## Calculated density, formation energy, shear modulus and volume per atom for crystals of space group Cm that contain nitrogen

The table below lists the density, formation energy, shear modulus and volume per atom of 13 crystals of space group Cm that contain nitrogen, calculated with PET-OMat-S in UPET 0.3.1.

```
crystal     density (g/cm³)  formation energy (eV/atom)  shear modulus (GPa)  volume per atom (Å³)
Al2Ga6PN7             5.022                      -0.609                 86.8                 12.43
Al4GaInN6             4.476                      -1.004                102.8                 11.64
Al2Sb6PN7             5.586                       0.141                 29.2                 16.97
TaW5N6               15.653                      -0.380                147.6                 10.47
ScGa5N6               5.404                      -0.680                 86.7                 12.23
TaMo5N6              10.002                      -0.541                152.9                 10.30
TaCr5N6               8.416                      -0.651                166.8                  8.63
YSc3AlInN6            5.212                      -1.359                105.1                 11.94
Zr7HfC3N5             7.713                      -1.527                153.5                 12.42
Sc4GaB2N7             3.749                      -1.098                 65.9                 11.68
Y3Sc4N7               4.988                      -1.833                129.3                 12.95
AlWN2                10.252                      -0.571                149.5                  9.67
Al5In3P4N4            4.047                      -0.460                 52.8                 16.91
```

The shear modulus ranged from 29.2 GPa for Al2Sb6PN7 to 166.8 GPa for TaCr5N6. In most cases, the crystals with the larger volume per atom showed the lower shear modulus. Y3Sc4N7 and Sc4GaB2N7 went against this trend. Y3Sc4N7 had the larger volume per atom of the two (12.95 Å³ against 11.68 Å³), yet its shear modulus was higher: 129.3 GPa against 65.9 GPa. Of the entries, 3 contain phosphorus. Their mean shear modulus was 56.3 GPa, against 126.0 GPa for the others. Replacing one element by the next one down its group lowered the shear modulus each time (TaCr5N6 166.8 GPa, TaMo5N6 152.9 GPa, TaW5N6 147.6 GPa). Whether each of these crystals could be synthesised was outside what the calculations showed. Some had been proposed only on paper.